For 9 point defects in crystals that contain sulfur I ran PBEsol calculations in Quantum ESPRESSO. The table gives the resulting defect formation energy and gap between filled and empty levels.

```
crystal    crystal structure                                                                        defect  defect formation energy (eV)  gap between filled and empty levels (eV)
Ga2CS                     Cm  S-on-C antisite, +3.6% biaxial strain in the (10-10) plane, cell of 32 atoms                         -1.00                                       0.0
InTlS2                  R-3m                                           In-on-Tl antisite, cell of 28 atoms                          0.30                                       0.3
Be3CdSe3S                R3m                                            Se-on-S antisite, cell of 32 atoms                          0.41                                       2.5
MgZn3HgS5                R3m                             Hg-on-Zn antisite (site 1 of 3), cell of 30 atoms                          1.26                                       0.8
NaBiS2                  R-3m                                              S interstitial, cell of 29 atoms                          1.33                                       1.2
Hg6Te5S                 P3m1                             Te-on-Hg antisite (site 3 of 6), cell of 36 atoms                          1.71                                       0.1
Bi2SO2                I4/mmm                                            S-on-Bi antisite, cell of 25 atoms                          2.80                                       0.0
Zn5Se2S3                 R3m                                     S vacancy (site 3 of 3), cell of 29 atoms                          3.79                                       1.4
Ti2SO                   Imm2                                                   S vacancy, cell of 31 atoms                          3.93                                       0.0
```

The defect formation energy is highest for the S vacancy in Ti2SO, with 3.93 eV, and lowest for the S-on-C antisite in Ga2CS, with -1.00 eV. There is no obvious link between the defect formation energy and the gap between filled and empty levels in these data.